This table holds calculated band gap, surface energy and work function for 9 films with (11-20) faces. The method is PBE, and the program is Quantum ESPRESSO.

| crystal | crystal structure | film | band gap (eV) | surface energy (J/m²) | work function (eV) |
|---|---|---|---|---|---|
| Al3NiPt(11-20) | P3m1 | 8.3 Å | 0.000 | 1.492 | 4.73 |
| Cu(11-20) | hcp | 6.4 Å | 0.000 | 1.552 | 4.47 |
| NiPd(11-20) | R-3m | 4.0 Å | 0.000 | 1.746 | 4.66 |
| ZrHf3(11-20) | P-6m2 | 6.4 Å | 0.000 | 1.804 | 3.17 |
| LiCoO2(11-20) | P6_3mc | 7.1 Å | 0.000 | 1.947 | 4.43 |
| Ni2Cu(11-20) | CdI2 type | 5.0 Å | 0.000 | 2.102 | 4.42 |
| ScAl2InN4(11-20) | R-3m | 7.7 Å | 0.000 | 2.193 | 4.31 |
| TaNbN2(11-20) | P-6m2 | 4.4 Å | 0.000 | 2.995 | 4.01 |
| IrRu(11-20) | WC type | 8.2 Å | 0.000 | 3.277 | 4.74 |

Knowing the work function of a crystal in this table tells us little about its surface energy.